Computed effective hole mass, maximum zone-centre phonon frequency without LO shift and effective electron mass for crystals that contain silicon

We calculated the effective hole mass, maximum zone-centre phonon frequency without LO shift and effective electron mass of 9 crystals that contain silicon with r2SCAN in the unnamed plane-wave code. The table collects the results.

| crystal | hole mass (mₑ) | max. phonon at Γ, no LO shift (cm⁻¹) | electron mass (mₑ) |
|---|---|---|---|
| Si3GeO8 (C2) | 2.4 | 1181.1 | 0.570 |
| Lu2Si3N4O3 (P-42_1m) | 1.5 | 1089.5 | 0.504 |
| Si2SnCO8 (Cmmm) | 1.8 | 972.9 | 0.383 |
| SiGe5N8 (R-3m) | 0.8 | 877.1 | 0.385 |
| SiPbC2 (P3m1) | 0.3 | 805.2 | 0.149 |
| Mg2SiSnN4 (I-4) | 1.1 | 786.7 | 0.276 |
| CdCuAgSiS4 (I-4) | 0.6 | 497.2 | 0.209 |
| Y2Si2Se7 (C2/m) | 0.6 | 429.4 | 0.325 |
| GaCuSiSe4 (I-4) | 0.5 | 412.9 | 0.220 |

The maximum zone-centre phonon frequency without LO shift is highest for Si3GeO8 (1181.1 cm⁻¹) and lowest for GaCuSiSe4 (412.9 cm⁻¹). Where the effective hole mass is larger, the maximum zone-centre phonon frequency without LO shift is mostly higher as well. Y2Si2Se7 runs against this tendency: its effective hole mass is larger than that of SiPbC2 (0.6 mₑ vs. 0.3 mₑ), but its maximum zone-centre phonon frequency without LO shift is lower (429.4 cm⁻¹ vs. 805.2 cm⁻¹). Averaged over the 3 crystals that contain oxygen, the maximum zone-centre phonon frequency without LO shift is 1081.2 cm⁻¹. The remaining crystals average 634.8 cm⁻¹. The calculations leave open whether all of these crystals can be made, and some of them exist only on paper.